Collected here are the longitudinal speed of sound, density and transverse speed of sound of 13 crystals that contain silver, as obtained from SevenNet-0 calculations in SevenNet.

```
crystal               longitudinal speed of sound (km/s)  density (g/cm³)  transverse speed of sound (km/s)
ZnAgPO4 (I-4)                                      4.105             4.44                               2.0
AlCoAg (P3m1)                                      4.649             7.59                               1.8
Li2Ag2SO (Immm)                                    3.853             4.26                               1.7
CoAg2 (CdI2 type)                                  3.799             9.79                               1.7
NiAgSn2 (P-3m1)                                    3.722             8.19                               1.6
Co2Cu2AgAuSn2 (Pmmm)                               3.788            10.52                               1.5
Li4Ag4SO3 (Imm2)                                   3.684             4.62                               1.5
PrAl2Ag2 (P4/nmm)                                  3.734             6.51                               1.5
AgAu3Pd2 (C2/m)                                    3.306            14.71                               1.2
CuAg2Sn (Pm)                                       3.293             9.27                               1.2
In3Ag5O4 (C2/m)                                    2.929             6.70                               1.1
CsK3Ag2Bi2 (Pm)                                    2.088             4.69                               1.1
InAg7AuSn (Pm)                                     2.925            10.10                               1.0
```

At one end of the range lies AlCoAg, with a longitudinal speed of sound of 4.649 km/s. At the other lies CsK3Ag2Bi2, with 2.088 km/s. On the whole, a higher longitudinal speed of sound goes with a higher transverse speed of sound in this table. Compared with NiAgSn2, Co2Cu2AgAuSn2 has the higher longitudinal speed of sound (3.788 km/s against 3.722 km/s). Even so, its transverse speed of sound is lower: 1.5 km/s against 1.6 km/s. Averaged over the 3 crystals that contain cobalt, the longitudinal speed of sound is 4.079 km/s. For the remaining crystals the mean is 3.364 km/s.